The following table covers 11 films that contain oxygen. The mean nearest-neighbour distance and surface energy given there were calculated in MACE with MACE-MPA-0.

```
crystal         crystal structure    film  mean nearest-neighbour distance (Å)  surface energy (J/m²)
LaO(110)                rock salt   3.6 Å                                2.246                    0.8
Sc4Se2SO3(100)                 C2   4.4 Å                                2.198                    0.3
Ca2SnO4(100)                 Pbam  11.5 Å                                2.155                    1.5
BaSrHf2O6(100)              I-42m   5.8 Å                                2.111                    1.0
NaNbO3(10-11)                 R-3  13.3 Å                                1.989                    0.6
MgZnO2(11-20)               P-6m2   7.0 Å                                1.979                    1.0
Li2ZnGeO4(010)               C2/m   7.3 Å                                1.923                    1.0
TiO2(001)                  rutile   4.4 Å                                1.883                    1.7
HfGeO4(101)                I4_1/a  13.2 Å                                1.840                    1.4
Li2GeO3(100)               Cmc2_1  14.5 Å                                1.820                    0.6
MgSiO3(100)                  C2/m  12.6 Å                                1.722                    0.2
```

There is no evident connection between the mean nearest-neighbour distance and the surface energy among these crystals.